Minimum optical phonon frequency, refractive index and static permittivity in a set of crystals that contain magnesium

The table below gives the minimum optical phonon frequency, refractive index and static permittivity of 12 crystals that contain magnesium, calculated with PBEsol in VASP.

```
crystal             min. optical phonon at Γ (cm⁻¹)  long-wavelength refractive index  static relative permittivity
MgO (Pm-3n)                                  186.89                             1.619                           4.6
MgC2 (I4/mmm)                                170.13                             2.148                          18.9
SrMgFeH6 (F-43m)                             134.80                             2.334                          19.9
NaMgF3 (Cmcm)                                103.67                             1.406                           6.3
Mg3ZnS4 (C2/m)                                90.78                             2.519                          22.1
MgTeO4 (Cmcm)                                 87.99                             1.900                           8.4
Mg3ZnS4 (Cmmm)                                85.65                             2.525                          22.4
MgSiP2 (Pna2_1)                               85.54                             2.971                          11.3
MgZnAl4Se8 (F-43m)                            82.36                             2.757                          12.3
MgZnO2 (Pm)                                   81.76                             1.968                           7.6
Mg3CdF8 (Cmmm)                                63.88                             1.470                           6.2
MgZnO2 (Cmmm)                                 62.85                             1.900                           7.1
```

The refractive index is highest for MgSiP2 and lowest for NaMgF3, with values of 2.971 and 1.406. In most cases, a crystal whose refractive index is higher also has a higher static permittivity. For MgSiP2 and SrMgFeH6, the relation is reversed. The refractive index of MgSiP2 is higher (2.971 against 2.334), but its static permittivity is lower (11.3 against 19.9).